Using the unnamed code at the HSE06 level, we computed the minimum direct gap and ionisation energy of 11 films with (100) faces. The table collects these results. The structures used here were not relaxed with the same method: they had been relaxed with PBEsol beforehand.

```
crystal	crystal structure	film	minimum direct gap (eV)	ionisation energy (eV)
PbO2(100)	Pbcn	5.1 Å	1.7	8.5
La5As4P(100)	Immm	8.6 Å	0.5	3.6
Sr2ZnAsP(100)	Cmc2_1	4.2 Å	0.9	3.0
SrO2(100)	–	10 Å, O at the surface	4.0	5.1
Sn2Pb3Te4Se(100)	I4mm	8.9 Å	0.9	4.7
AlGaInSb3(100)	Imm2	4.4 Å	1.5	5.2
Na3LiAgBr2Cl3(100)	Imm2	7.9 Å	4.1	6.5
PbClF(100)	P4/nmm	10.2 Å	4.7	7.0
CdCu2SiTe4(100)	I-42m	12.2 Å	1.2	5.7
NbAlO4(100)	P2_1	4.9 Å	4.5	8.7
Al3In2P5(100)	Imm2	6.0 Å	1.4	6.0
```

The minimum direct gap is largest for PbClF(100), at 4.7 eV, and smallest for La5As4P(100), at 0.5 eV. In most cases, the crystal with the higher ionisation energy also has the larger minimum direct gap. Al3In2P5(100) and SrO2(100) go against this. The ionisation energy is higher for Al3In2P5(100) (6.0 eV) than for SrO2(100) (5.1 eV), whereas the minimum direct gap of Al3In2P5(100), 1.4 eV, is smaller than that of SrO2(100), 4.0 eV. The 3 crystals that contain phosphorus have a mean minimum direct gap of 0.9 eV, the others one of 2.8 eV. With an ionisation energy of 5.1 eV and 5.2 eV, SrO2(100) and AlGaInSb3(100) are almost alike in this respect. Their minimum direct gap is not: 4.0 eV against 1.5 eV.